Maximum shift of a host atom and outward shift of the neighbours for indium vacancies

We start from a table of 10 indium vacancies. For each one it gives the maximum shift of a host atom and outward shift of the neighbours, as calculated with r2SCAN in VASP 6.6.1.

```json
[
  {"crystal": "Sc2AlInO6", "crystal structure": "R3", "defect": "In vacancy, cell of 39 atoms", "max. shift of a host atom (Å)": 0.37, "mean outward shift of neighbours (Å)": 0.170},
  {"crystal": "Mg3In2SiO8", "crystal structure": "Cm", "defect": "In vacancy (site 1 of 2), cell of 27 atoms", "max. shift of a host atom (Å)": 0.28, "mean outward shift of neighbours (Å)": 0.163},
  {"crystal": "InNi3Sn2", "crystal structure": "P6/mmm", "defect": "In vacancy, cell of 35 atoms", "max. shift of a host atom (Å)": 0.04, "mean outward shift of neighbours (Å)": 0.044},
  {"crystal": "Ga2InP3", "crystal structure": "Cmc2_1", "defect": "In vacancy, cell of 23 atoms", "max. shift of a host atom (Å)": 0.22, "mean outward shift of neighbours (Å)": -0.100},
  {"crystal": "In", "crystal structure": "R-3m", "defect": "In vacancy, cell of 26 atoms", "max. shift of a host atom (Å)": 0.37, "mean outward shift of neighbours (Å)": -0.158},
  {"crystal": "AlIn2As3", "crystal structure": "I-4m2", "defect": "In vacancy, cell of 29 atoms", "max. shift of a host atom (Å)": 0.39, "mean outward shift of neighbours (Å)": -0.284},
  {"crystal": "InAlSb2", "crystal structure": "P-4m2", "defect": "In vacancy, cell of 31 atoms", "max. shift of a host atom (Å)": 0.39, "mean outward shift of neighbours (Å)": -0.315},
  {"crystal": "GaIn4As5", "crystal structure": "R3m", "defect": "In vacancy (site 2 of 4), cell of 29 atoms", "max. shift of a host atom (Å)": 0.34, "mean outward shift of neighbours (Å)": -0.317},
  {"crystal": "AlGaInSb3", "crystal structure": "P3m1", "defect": "In vacancy, cell of 23 atoms", "max. shift of a host atom (Å)": 0.41, "mean outward shift of neighbours (Å)": -0.359},
  {"crystal": "In6Sb5As", "crystal structure": "P3m1", "defect": "In vacancy (site 1 of 6), cell of 35 atoms", "max. shift of a host atom (Å)": 0.43, "mean outward shift of neighbours (Å)": -0.369}
]
```

Crystals with a larger outward shift of the neighbours mostly have a smaller maximum shift of a host atom. Check the In vacancy in Sc2AlInO6 and the In vacancy in Ga2InP3 for yourself. The In vacancy in Sc2AlInO6 has the larger outward shift of the neighbours (0.170 Å, against -0.100 Å for the In vacancy in Ga2InP3), yet its maximum shift of a host atom (0.37 Å) is larger than that of the In vacancy in Ga2InP3 (0.22 Å). Of the crystals in the table, the In vacancy in Sc2AlInO6 has the largest outward shift of the neighbours, 0.170 Å, and the In vacancy in In6Sb5As the smallest, -0.369 Å. Of the crystals in the table, 3 contain antimony. Their mean outward shift of the neighbours is -0.348 Å, compared with -0.069 Å for all the others.